**Elastic constant C13, shear modulus and elastic constant C33 across a set of crystals of three elements**

Using PET-OMAD-S calculations run in UPET, the elastic constant C13, shear modulus and elastic constant C33 were determined for 6 crystals of three elements. The results are shown below.

| crystal | structure | C13 (GPa) | shear modulus (GPa) | C33 (GPa) |
|---|---|---|---|---|
| Pb2SeS | P4/mmm | 10 | 23.6 | 130 |
| Rb3Lu2P3 | R-3m | 13 | 5.9 | 34 |
| Ca2SbCl | P3m1 | 20 | 8.5 | 50 |
| Hf5Al2C3 | R-3m | 74 | 96.3 | 237 |
| LaSc2N3 | P-3m1 | 109 | 77.3 | 328 |
| Ti2AlRu | P4/mmm | 132 | 50.3 | 172 |

On the whole, the shear modulus follows the elastic constant C33, with crystals of higher elastic constant C33 mostly showing a higher shear modulus. A counterexample is provided by LaSc2N3, whose elastic constant C33 of 328 GPa is higher than the 237 GPa of Hf5Al2C3, while its shear modulus of 77.3 GPa is lower than that of Hf5Al2C3, which is 96.3 GPa.